**Calculated surface energy and mean nearest-neighbour distance for films that contain silicon**

The table lists surface energy and mean nearest-neighbour distance for 11 films that contain silicon, calculated at the PET-OMAD-S level with UPET.

```
crystal,crystal structure,film,surface energy (J/m²),mean nearest-neighbour distance (Å)
SrSi2(11-20),CdI2 type,7.9 Å,0.66,2.68
MoSiGe(110),I4mm,9.3 Å,1.88,2.56
Mo2Si3Ge(010),Amm2,6.8 Å,2.04,2.56
HfSi(010),Pnma,9.4 Å,2.00,2.54
WMoSi4(100),Cmmm,9.1 Å,2.21,2.53
ZrPtSi(110),half-Heusler,6.5 Å,2.06,2.52
SiGe2Pb(010),Cm,10.5 Å,0.78,2.49
CoIrSiGe(100),P2_1,9.4 Å,1.37,2.37
NiSi(001),Pnma,5.6 Å,1.94,2.23
Si2GeC(100),Pmn2_1,8.6 Å,1.24,1.99
Lu2Si2O7(110),C2/m,15.8 Å,0.81,1.73
```

- Knowing the mean nearest-neighbour distance of a crystal here says little about its surface energy.
- WMoSi4(100) has the highest surface energy in the table (2.21 J/m²), and SrSi2(11-20) has the lowest surface energy (0.66 J/m²).
- ZrPtSi(110) and SiGe2Pb(010) nearly match in mean nearest-neighbour distance, at 2.52 Å and 2.49 Å, while their surface energies of 2.06 J/m² and 0.78 J/m² are well apart.
- The mean surface energy is 2.04 J/m² for the 3 crystals that contain molybdenum and 1.36 J/m² for all others.